## Crystals of four elements compared by band gaps

For 15 crystals of four elements, the band gaps given here were computed with LDA+U, using VASP. All structures were first relaxed with PBE, and the properties were then calculated on those geometries. Unlike the other columns, the mean atomic mass comes from the formula alone and not from the calculations.

| crystal | structure | band gap (eV) | mean atomic mass (u) |
|---|---|---|---|
| Ba2Sc2CuO6 | I4/mmm | 0.000 | 47.6 |
| ZnCuPb2O4 | P4/mmm | 0.000 | 75.9 |
| Ag2Hg2BrCl3 | Pmm2 | 0.000 | 100.4 |
| TiVW2O8 | Immm | 0.000 | 49.5 |
| GdCdHgPt | F-43m | 0.000 | 166.3 |
| Ba2Tl2CuO6 | I4/mmm | 0.000 | 76.6 |
| ZnSnAsP | Cc | 0.215 | 72.5 |
| Ti2TaVO8 | P1 | 0.663 | 38.0 |
| FeAgC2O6 | R-3 | 0.877 | 28.4 |
| Hf2FeCuO6 | R3 | 1.213 | 57.2 |
| TaNbV2O10 | Amm2 | 1.587 | 38.3 |
| KNaTe2H2 | Pm | 1.945 | 53.2 |
| BaSrTi2O6 | Fm-3m | 2.167 | 41.7 |
| BaSrTi2O6 | Pm | 2.361 | 41.7 |
| Ca2ZrTiO6 | P4/mmm | 2.660 | 31.5 |

Crystals with a larger band gap tend to have a lower mean atomic mass, though the trend is not strict. Among the crystals that break the pattern are BaSrTi2O6 (Pm) and FeAgC2O6, where a larger band gap for BaSrTi2O6 (Pm) (2.361 eV against 0.877 eV) goes with a higher mean atomic mass (41.7 u against 28.4 u). The same pattern is broken again by KNaTe2H2 and Ti2TaVO8. Here KNaTe2H2 shows the larger band gap (1.945 eV, while Ti2TaVO8 has 0.663 eV), and still the mean atomic mass of KNaTe2H2, 53.2 u, is higher than the 38.0 u of Ti2TaVO8. Averaged over the 5 crystals that contain titanium, the band gap is 1.570 eV, against 0.584 eV for the rest.